**Formation energy and mean nearest-neighbour distance across crystals of space group R-3m that contain ruthenium**

For 16 crystals of space group R-3m that contain ruthenium, the formation energy and mean nearest-neighbour distance were computed at the PBEsol level with the unnamed code. The table gives the results. The mean atomic mass listed here is derived from the formula rather than calculated.

```
crystal     formation energy (eV/atom)  mean nearest-neighbour distance (Å)  mean atomic mass (u)
RuW                              0.153                               2.7358                142.45
Co3Ru2Si10                      −0.478                               2.3243                 43.99
Pt3Ru2                          −0.010                               2.6586                157.48
Ru4Mo3                           0.148                               2.7091                 98.88
Al2RuB6                         −0.039                               1.9419                 24.43
Al4NiIr2Ru                      −0.819                               2.5340                 81.52
NiRu                             0.165                               2.5571                 79.88
Al2Cu3Ru3                       −0.086                               2.4566                 68.48
Co3Ru4                           0.196                               2.5480                 83.01
NiRuSi4                         −0.414                               2.3510                 45.35
Co2Ni2Ru                         0.127                               2.4569                 67.26
V2Ir3Ru3                        −0.317                               2.6673                122.72
Fe2Ni2Ru                         0.103                               2.4707                 66.03
PdRuO2                          −0.604                               2.0141                 59.87
TiNbAl2Ru4                      −0.696                               2.6103                 74.88
TiTaAl2Ru4                      −0.734                               2.6110                 85.88
```

The mean nearest-neighbour distance is largest for RuW at 2.7358 Å and smallest for Al2RuB6 at 1.9419 Å. The table shows a tendency for the mean atomic mass to rise along with the mean nearest-neighbour distance. Compare Ru4Mo3 and Pt3Ru2: the mean nearest-neighbour distance is 2.7091 Å for Ru4Mo3 and 2.6586 Å for Pt3Ru2, while the mean atomic mass is 98.88 u and 157.48 u. Against the tendency, the mean atomic mass of Ru4Mo3 is lower. Fe2Ni2Ru and Al2Cu3Ru3 do not follow the tendency either. Fe2Ni2Ru reaches the larger mean nearest-neighbour distance of the two (2.4707 Å against 2.4566 Å), yet its mean atomic mass (66.03 u) is lower than that of Al2Cu3Ru3 (68.48 u).